**Comparing zinc-doped crystals by change in volume per atom and distance to the site's neighbours**

For 8 zinc-doped crystals, the table gives the change in volume per atom and distance to the site's neighbours as calculated with BEEF-vdW. The calculations were run in VASP.

```
crystal      crystal structure                                                                defect  change in volume (%)  mean distance to neighbours (Å)
Si3N4                   P6_3/m                                            Zn-doped, cell of 28 atoms                   3.2                             1.94
HfNi2Si2                I4/mmm                                            Zn-doped, cell of 25 atoms                   0.9                             2.36
GaBAsP                     R3m  Zn-doped, −1.2% biaxial strain in the (0001) plane, cell of 28 atoms                   0.5                             2.32
Al3Pt2                   P-3m1                                            Zn-doped, cell of 45 atoms                   0.1                             2.84
Rh                         fcc                                            Zn-doped, cell of 27 atoms                   0.1                             2.72
GaFe3               Cu3Au type                                            Zn-doped, cell of 32 atoms                   0.0                             2.59
CdAg2SnSeS3                 Cm                                            Zn-doped, cell of 32 atoms                  -0.5                             2.44
Pd9Sn2Bi                P4/mmm                                            Zn-doped, cell of 24 atoms                  -1.5                             2.85
```

The distance to the site's neighbours ranges from 1.94 Å for Zn-doped Si3N4 to 2.85 Å for Zn-doped Pd9Sn2Bi. The change in volume per atom mostly runs against the distance to the site's neighbours, so that a larger distance to the site's neighbours tends to come with a smaller change in volume per atom. One exception is Zn-doped Al3Pt2 compared with Zn-doped CdAg2SnSeS3: its distance to the site's neighbours is larger, 2.84 Å against 2.44 Å, but its change in volume per atom of 0.1 % is larger than the -0.5 % of Zn-doped CdAg2SnSeS3.